# The band gaps of crystals of two elements

For 8 crystals of two elements we have calculated the band gaps with mBJ, using VASP, and the results are collected in the following table. All crystal structures were first relaxed with a different method, namely LDA, and then used in these calculations. The mean atomic mass in the table is not a result of the calculations. It follows directly from the formula.

```
crystal  structure  mean atomic mass (u)  band gap (eV)
HfO2      P4_2/nmc                    70          6.457
SiO2        P3_221                    20          8.558
GeTe2       P3_221                   109          0.000
Al2Te3          Cc                    87          1.645
SnO2      P4_2/nmc                    50          2.864
GeO2        P3_221                    35          5.841
Al2O3          R3m                    20          6.309
AlN       wurtzite                    20          5.507
```

The largest band gap in the table belongs to SiO2 (8.558 eV), the smallest to GeTe2 (0.000 eV). Crystals with a higher mean atomic mass tend to have a smaller band gap, though the rule is not without exceptions. The tendency does not hold for HfO2 and AlN. Here the crystal with the higher mean atomic mass, HfO2 (70 u against 20 u), has the larger band gap: 6.457 eV against 5.507 eV. It is useful to split the table. The 5 crystals that contain oxygen average 6.006 eV in band gap, while the others average 2.384 eV.